This file holds densities of states near the Fermi level for 9 crystals of space group R-3m that contain germanium. The values come from PBEsol calculations run in SIESTA 5.4.2. Structure relaxation was done with PBE prior to the calculations listed here. Note on mean atomic mass: it is derived from the formula alone.

| crystal | mean atomic mass (u) | DOS within 0.2 eV of the Fermi level (states/eV per atom) |
|---|---|---|
| Ge3N2 | 49 | 0.30 |
| Mn2CdFe4Ge | 65 | 1.41 |
| Ca2Pd3Ge | 79 | 0.30 |
| HfTiGe2 | 93 | 0.28 |
| HfVGe2 | 94 | 0.68 |
| In2Pd3Ge | 104 | 0.45 |
| HfNbGe2 | 104 | 0.57 |
| Pd3GeSn2 | 105 | 0.40 |
| Pd3GePb2 | 134 | 0.51 |

The density of states near the Fermi level does not follow the mean atomic mass in any clear way in these data. The density of states near the Fermi level is highest for Mn2CdFe4Ge and lowest for HfTiGe2. The values are 1.41 states/eV per atom and 0.28 states/eV per atom.